### Crystals that contain aluminium and their calculated shear modulus, bulk modulus and formation energy

Each row is one of 11 crystals that contain aluminium, and the columns give the shear modulus, bulk modulus and formation energy. The numbers are calculated, using PET-OMAD-S as implemented in UPET.

| crystal | shear modulus (GPa) | bulk modulus (GPa) | formation energy (eV/atom) |
|---|---|---|---|
| Al2CdAg5 (Pmm2) | 35.6 | 102.8 | −0.09 |
| Ti3Al3C5 (P6_3/mmc) | 147.0 | 204.9 | −0.51 |
| AlAgSiTe4 (I-4) | 19.4 | 32.5 | −0.18 |
| AlGa2BN4 (P3m1) | 76.1 | 210.8 | −0.76 |
| TiTaAl2Ru4 (R-3m) | 113.9 | 218.2 | −0.75 |
| Ti3NbAl4 (P4/mmm) | 64.8 | 113.1 | −0.39 |
| AlIn5B2P8 (Pm) | 38.0 | 77.5 | −0.07 |
| Al2Ga3BP6 (Cm) | 51.8 | 88.9 | −0.39 |
| Al6BiSb5 (P-4m2) | 28.3 | 49.1 | −0.08 |
| YAlInN3 (C2/m) | 101.5 | 171.3 | −0.83 |
| Al2Ga3InP6 (P1) | 39.7 | 77.4 | −0.41 |

The shear modulus and the formation energy mostly pull in opposite directions here. Where the shear modulus is higher, the formation energy is usually lower. One pair that breaks the pattern is AlIn5B2P8 and AlAgSiTe4. The shear modulus of AlIn5B2P8 is 38.0 GPa and that of AlAgSiTe4 is 19.4 GPa, yet the formation energy of AlIn5B2P8, −0.07 eV/atom, is higher than the −0.18 eV/atom of AlAgSiTe4.

Whether all of these crystals can be made is not something these calculations show. Some exist only on paper.